Table of density of states near the Fermi level, formation energy and volume per atom for crystals of space group P4/mmm

For 18 crystals of space group P4/mmm, the density of states near the Fermi level, formation energy and volume per atom were computed with PBE using GPAW, and the results are collected in the following table. The mean atomic mass in the table is not a calculated result but follows from the chemical formula.

```
crystal     DOS within 0.2 eV of the Fermi level (states/eV per atom)  formation energy (eV/atom)  volume per atom (Å³)  mean atomic mass (u)
Ba2AlAsSe6                                                      0.676                      -0.889                 27.06                 85.04
Cd2TeS                                                          0.230                      -0.311                 24.76                 96.12
LuGaIn2                                                         0.409                      -0.356                 22.53                118.58
Hf3Mn                                                           1.312                      -0.025                 19.16                147.60
Al4PdIr                                                         0.429                      -0.545                 17.57                 67.76
TiTaAg2                                                         0.931                       0.213                 17.40                111.14
TiAl2Ag                                                         0.496                      -0.300                 16.28                 52.43
FeGe2                                                           0.501                      -0.030                 14.80                 67.03
TiCuRu2                                                         1.164                      -0.161                 13.72                 78.39
Mn2CoPd                                                         0.502                      -0.059                 13.52                 68.81
CoPdRu2                                                         1.371                       0.203                 13.38                 91.87
GaCu6Pt                                                         0.356                      -0.111                 12.94                 80.76
Sr2NbRuO6                                                       0.245                      -2.389                 12.91                 46.52
SrMgH4                                                          0.052                      -0.225                 12.58                 19.33
HfVCN                                                           0.669                      -0.865                 10.84                 63.86
NbW3C4                                                          0.489                      -0.001                 10.64                 86.56
NbVC2                                                           0.529                      -0.487                 10.27                 41.97
ZnCuO2                                                          0.381                      -0.827                  9.87                 40.23
```

The mean atomic masses roughly follow the volumes per atom, with the higher mean atomic masses found mostly among the crystals of larger volume per atom. A counterexample is TiAl2Ag, whose volume per atom (16.28 Å³) is larger than that of NbW3C4 (10.64 Å³) but whose mean atomic mass (52.43 u) is lower than the value for NbW3C4 (86.56 u). The smallest volume per atom was calculated for ZnCuO2, 9.87 Å³, whereas Ba2AlAsSe6 reaches the largest volume per atom in the set, 27.06 Å³.

No statement on the synthesis of these crystals is implied by the calculations, and a number of them are hypothetical.